For 8 crystals that contain cadmium, the table gives the Fermi velocities as calculated with LAK in VASP. We take the structures from an earlier relaxation with PBE. Unlike the other values, the mean atomic mass follows directly from the formula.

```json
[
  {"crystal": "CdAs", "structure": "wurtzite", "mean Fermi velocity (×10⁵ m/s)": 6.43, "mean atomic mass (u)": 94},
  {"crystal": "InCd", "structure": "CsCl type", "mean Fermi velocity (×10⁵ m/s)": 14.69, "mean atomic mass (u)": 114},
  {"crystal": "InCd", "structure": "WC type", "mean Fermi velocity (×10⁵ m/s)": 13.63, "mean atomic mass (u)": 114},
  {"crystal": "Cd2Bi", "structure": "P6/mmm", "mean Fermi velocity (×10⁵ m/s)": 9.51, "mean atomic mass (u)": 145},
  {"crystal": "CdAs", "structure": "rock salt", "mean Fermi velocity (×10⁵ m/s)": 8.41, "mean atomic mass (u)": 94},
  {"crystal": "InCd", "structure": "R-3m", "mean Fermi velocity (×10⁵ m/s)": 16.26, "mean atomic mass (u)": 114},
  {"crystal": "Cd2AgAu", "structure": "Heusler", "mean Fermi velocity (×10⁵ m/s)": 14.85, "mean atomic mass (u)": 132},
  {"crystal": "CdAs", "structure": "zinc blende", "mean Fermi velocity (×10⁵ m/s)": 5.43, "mean atomic mass (u)": 94}
]
```

For Fermi velocity, the values run between 5.43 ×10⁵ m/s for CdAs (zinc blende) and 16.26 ×10⁵ m/s for InCd (R-3m). Crystals with a higher Fermi velocity mostly have a higher mean atomic mass as well. One departure is seen for InCd (R-3m), whose Fermi velocity of 16.26 ×10⁵ m/s is higher than the 9.51 ×10⁵ m/s of Cd2Bi, while its mean atomic mass of 114 u is lower than the 145 u of Cd2Bi. A mean Fermi velocity of 6.76 ×10⁵ m/s holds for the 3 crystals that contain arsenic, against 13.79 ×10⁵ m/s for the remaining ones.